# Computed maximum gap near the Fermi level and maximum atomic spin moment for point defects in crystals that contain tin

Here we look at 9 point defects in crystals that contain tin. For each one, the maximum gap near the Fermi level and maximum atomic spin moment were computed with PBE0, using VASP, and the results are collected in the table. The structures used here were relaxed beforehand with r2SCAN, another method.

<table>
<tr><th>crystal</th><th>crystal structure</th><th>defect</th><th>max. gap near the Fermi level (eV)</th><th>max. spin moment of an atom (μB)</th></tr>
<tr><td>Cs2SnI5Br</td><td>I4mm</td><td>Sb-doped, cell of 36 atoms</td><td>1.5</td><td>0.09</td></tr>
<tr><td>SnSeS</td><td>C2</td><td>Al-doped, cell of 24 atoms</td><td>0.8</td><td>0.17</td></tr>
<tr><td>KSnP</td><td>P6_3mc</td><td>Sn vacancy, cell of 23 atoms</td><td>0.5</td><td>0.27</td></tr>
<tr><td>TiSn3S8</td><td>R-3m</td><td>P-doped, cell of 24 atoms</td><td>1.8</td><td>0.34</td></tr>
<tr><td>Zr3Sn3N8</td><td>R-3m</td><td>Zr vacancy (6-fold site), cell of 27 atoms</td><td>1.7</td><td>0.43</td></tr>
<tr><td>WSnO4</td><td>P2_13</td><td>Ga-doped, cell of 24 atoms</td><td>3.0</td><td>0.46</td></tr>
<tr><td>HfSnO4</td><td>Pmma</td><td>6.25% N</td><td>3.6</td><td>0.60</td></tr>
<tr><td>SnSiO4</td><td>Cmmm</td><td>12.5% N</td><td>3.8</td><td>0.63</td></tr>
<tr><td>TiSnPb2O6</td><td>R3m</td><td>Sb-doped, cell of 30 atoms</td><td>2.3</td><td>0.80</td></tr>
</table>

As a rough rule, crystals with a larger maximum atomic spin moment also tend to have a larger maximum gap near the Fermi level. The Sn vacancy in KSnP and Sb-doped Cs2SnI5Br run against this tendency. The Sn vacancy in KSnP has the larger maximum atomic spin moment of the two (0.27 μB and 0.09 μB), while its maximum gap near the Fermi level is smaller (0.5 eV and 1.5 eV). Start by finding the ends of the range. SnSiO4 with 12.5% N has the largest maximum gap near the Fermi level in the table, 3.8 eV, and the Sn vacancy in KSnP has the smallest maximum gap near the Fermi level, 0.5 eV.